Crystals of space group P-6m2, computed volume per atom and density

The table below lists the volume per atom and density of 8 crystals of space group P-6m2, calculated with r2SCAN+rVV10 in the unnamed plane-wave code.

<table>
<tr><th>crystal</th><th>volume per atom (Å³)</th><th>density (g/cm³)</th></tr>
<tr><td>ScInN2</td><td>13.97</td><td>5.58</td></tr>
<tr><td>SiSnC2</td><td>17.07</td><td>4.15</td></tr>
<tr><td>TiMo3Se8</td><td>21.01</td><td>6.37</td></tr>
<tr><td>TiWSe4</td><td>21.41</td><td>7.08</td></tr>
<tr><td>Sr2NiCuAs2</td><td>21.62</td><td>5.73</td></tr>
<tr><td>TiMo3Te8</td><td>26.20</td><td>7.16</td></tr>
<tr><td>TiMo3S8</td><td>18.34</td><td>4.47</td></tr>
<tr><td>Sr2NiCuP2</td><td>20.01</td><td>4.97</td></tr>
</table>

TiMo3Te8 shows the largest volume per atom, 26.20 Å³, whereas ScInN2 shows the smallest, 13.97 Å³. A higher density generally goes together with a larger volume per atom in this table. Comparing ScInN2 with TiMo3S8 gives a counterexample. The density is higher for ScInN2 (5.58 g/cm³ against 4.47 g/cm³), while the volume per atom is smaller (13.97 Å³ against 18.34 Å³). Dividing the mean atomic mass, in u, by the volume per atom, in Å³, gives the density once the result is multiplied by 1.6605 to obtain g/cm³. Taking the 4 crystals that contain titanium as a group gives a mean volume per atom of 21.74 Å³, compared with 18.17 Å³ for the rest of the table. In the series TiMo3S8 18.34 Å³, TiMo3Se8 21.01 Å³, TiMo3Te8 26.20 Å³, only one element changes, moving down its group, and the volume per atom rises at each step.